# Density, mean nearest-neighbour distance and formation energy of crystals of three elements, as calculated

What you see in the table are the density, mean nearest-neighbour distance and formation energy of 11 crystals of three elements, calculated with PBEsol using Quantum ESPRESSO.

| crystal | structure | density (g/cm³) | mean nearest-neighbour distance (Å) | formation energy (eV/atom) |
|---|---|---|---|---|
| Ti2PtW | P4/mmm | 13.0 | 2.7014 | -0.5461 |
| KMnF3 | cubic perovskite | 3.5 | 2.2525 | -2.5966 |
| NbGaO4 | I-4m2 | 5.2 | 1.9635 | -2.3334 |
| NbV3N4 | Pm-3m | 6.9 | 2.0848 | -1.1628 |
| K2SnCl6 | P2_1/c | 2.7 | 2.6074 | -1.5362 |
| TiAl4W | Fdd2 | 5.1 | 2.6365 | 0.0329 |
| Hf3SiO8 | Cmmm | 8.6 | 1.9136 | -3.3112 |
| Rb3AuO | Pm-3m | 4.8 | 2.9608 | -0.6246 |
| Sc3PbSe4 | Pm-3m | 6.2 | 2.7991 | -1.2243 |
| Sc5GaN6 | P2/m | 4.8 | 2.1966 | -1.7535 |
| ZnFe5O8 | F-43m | 5.4 | 1.9357 | -1.3138 |

The formation energy is highest for TiAl4W (0.0329 eV/atom) and lowest for Hf3SiO8 (-3.3112 eV/atom). The formation energy and the mean nearest-neighbour distance mostly go up together here. Where the formation energy is higher, the mean nearest-neighbour distance is usually larger too. ZnFe5O8 and KMnF3 go against the trend. ZnFe5O8 has the higher formation energy of the two (-1.3138 eV/atom versus -2.5966 eV/atom), but its mean nearest-neighbour distance of 1.9357 Å is smaller than the 2.2525 Å we get for KMnF3.